Calculations with SevenNet-l3i5 in SevenNet 0.13.0 give the Young's modulus, bulk modulus and volume per atom shown here. The set holds 15 crystals that contain zinc. The mean atomic mass is not a calculated result. It follows from the formula. Not all of these crystals may be possible to make. The calculations do not settle this, and some exist only on paper.

```
crystal	structure	Young's modulus (GPa)	mean atomic mass (u)	bulk modulus (GPa)	volume per atom (Å³)
Zn2SeS	P4/mmm	85.20	60.4	79	18.084
CaHf4Zn2SnO12	Immm	200.48	59.8	175	12.548
MnZnO2	P3m1	67.09	38.1	95	13.242
ZnCuSe2	Pmc2_1	37.79	71.7	64	22.132
ZnCd3O4	P-43m	63.04	58.3	107	15.825
MgScZnAl3O8	R3m	220.43	24.5	174	10.374
Sc2Zn4CoPb4	Pmm2	40.86	112.7	59	21.095
Mg2Zn2Cd2SO5	Cm	77.25	43.0	93	15.075
MgZn2S3	P3m1	66.33	41.9	65	21.160
ZnGeSbP	I2_12_12_1	54.71	72.7	55	24.493
ZnCuS2	P3m1	52.80	48.3	76	18.996
ZnSiO3	Cm	82.62	28.3	68	10.757
Zn3AlGaO6	Pm	132.03	35.3	161	11.233
MnZnAs	P4/nmm	48.09	65.1	90	16.140
MgZnCdS3	P3m1	51.24	49.7	58	23.084
```

Look at bulk modulus and volume per atom side by side. A higher bulk modulus usually comes with a smaller volume per atom. ZnCd3O4 goes against this. Its bulk modulus is higher than that of ZnSiO3, 107 GPa against 68 GPa. Yet its volume per atom is larger: 15.825 Å³ against 10.757 Å³. Of the crystals listed, 7 contain oxygen. On average their bulk modulus is 125 GPa, against 68 GPa for the rest.